## Density, longitudinal speed of sound, Debye temperature and elastic constant C11 across crystals that contain lithium

Below are the density, longitudinal speed of sound, Debye temperature and elastic constant C11 of 9 crystals that contain lithium, each calculated with PBEsol using the unnamed plane-wave code.

| crystal | density (g/cm³) | longitudinal speed of sound (km/s) | elastic Debye temperature (K) | C11 (GPa) |
|---|---|---|---|---|
| LiMg (CsCl type) | 1.3 | 6.141 | 442.41 | 36.5 |
| LiLu (CsCl type) | 6.6 | 3.151 | 215.78 | 52.9 |
| LiMg2GaS4 (I-42m) | 2.5 | 5.567 | 335.75 | 66.8 |
| LiIn2BiS2 (I-4m2) | 5.3 | 3.120 | 174.76 | 69.1 |
| LiAlCo4Se8 (F-43m) | 5.9 | 4.744 | 313.05 | 118.1 |
| LiAg7 (Fm-3m) | 9.6 | 3.957 | 256.11 | 128.9 |
| LiScNCl (R3m) | 3.1 | 6.409 | 499.93 | 191.9 |
| LiBiO3 (R-3c) | 7.3 | 5.253 | 430.94 | 206.5 |
| LiCoO2 (R-3m) | 5.1 | 7.354 | 695.88 | 367.1 |

Of all entries, LiCoO2 shows the highest Debye temperature, 695.88 K. At the other end is LiIn2BiS2, with 174.76 K. On the whole, the longitudinal speed of sound follows the Debye temperature: a higher Debye temperature mostly comes with a higher longitudinal speed of sound. LiBiO3 and LiMg2GaS4 do not fit the tendency. With 430.94 K against 335.75 K, LiBiO3 has the higher Debye temperature, while its longitudinal speed of sound of 5.253 km/s is lower than the 5.567 km/s of LiMg2GaS4.